This entry records Poisson's ratio, bulk modulus and longitudinal speed of sound of 12 crystals that contain tellurium. The values were calculated with MACE-MPA-0, using MACE 0.3.16.

```json
[
  {"crystal": "GeTeO4", "structure": "Cmmm", "Poisson's ratio": 0.337, "bulk modulus (GPa)": 163.65, "longitudinal speed of sound (km/s)": 6.4},
  {"crystal": "KTe2O6", "structure": "Fd-3m", "Poisson's ratio": 0.286, "bulk modulus (GPa)": 97.29, "longitudinal speed of sound (km/s)": 6.0},
  {"crystal": "Co3Te4", "structure": "Fd-3m", "Poisson's ratio": 0.294, "bulk modulus (GPa)": 90.42, "longitudinal speed of sound (km/s)": 4.4},
  {"crystal": "Ge7TeSe6", "structure": "C2/m", "Poisson's ratio": 0.274, "bulk modulus (GPa)": 60.78, "longitudinal speed of sound (km/s)": 4.3},
  {"crystal": "Zn4TeSe3", "structure": "P-43m", "Poisson's ratio": 0.305, "bulk modulus (GPa)": 52.70, "longitudinal speed of sound (km/s)": 4.0},
  {"crystal": "ZnCoTe2", "structure": "P4/mmm", "Poisson's ratio": 0.295, "bulk modulus (GPa)": 59.90, "longitudinal speed of sound (km/s)": 3.6},
  {"crystal": "Cu4SiSnTe6", "structure": "Cm", "Poisson's ratio": 0.324, "bulk modulus (GPa)": 46.39, "longitudinal speed of sound (km/s)": 3.5},
  {"crystal": "Zn2CdTe3", "structure": "Cmc2_1", "Poisson's ratio": 0.316, "bulk modulus (GPa)": 42.61, "longitudinal speed of sound (km/s)": 3.5},
  {"crystal": "Sn3Te2S", "structure": "P-3m1", "Poisson's ratio": 0.294, "bulk modulus (GPa)": 42.41, "longitudinal speed of sound (km/s)": 3.4},
  {"crystal": "Cu3BiTe4", "structure": "I-42m", "Poisson's ratio": 0.410, "bulk modulus (GPa)": 39.95, "longitudinal speed of sound (km/s)": 2.8},
  {"crystal": "Bi2TeO6", "structure": "R-3", "Poisson's ratio": 0.254, "bulk modulus (GPa)": 23.53, "longitudinal speed of sound (km/s)": 2.4},
  {"crystal": "Ag6SbPTe6", "structure": "R3m", "Poisson's ratio": 0.394, "bulk modulus (GPa)": 27.43, "longitudinal speed of sound (km/s)": 2.4}
]
```

Of the crystals listed, 3 contain oxygen. Their mean longitudinal speed of sound was 4.9 km/s, that of the others 3.5 km/s. Where the longitudinal speed of sound was higher, the bulk modulus was mostly higher too. Zn4TeSe3 and ZnCoTe2 did not fit the tendency. Zn4TeSe3 had the higher longitudinal speed of sound, 4.0 km/s against 3.6 km/s, and still the lower bulk modulus, 52.70 GPa against 59.90 GPa.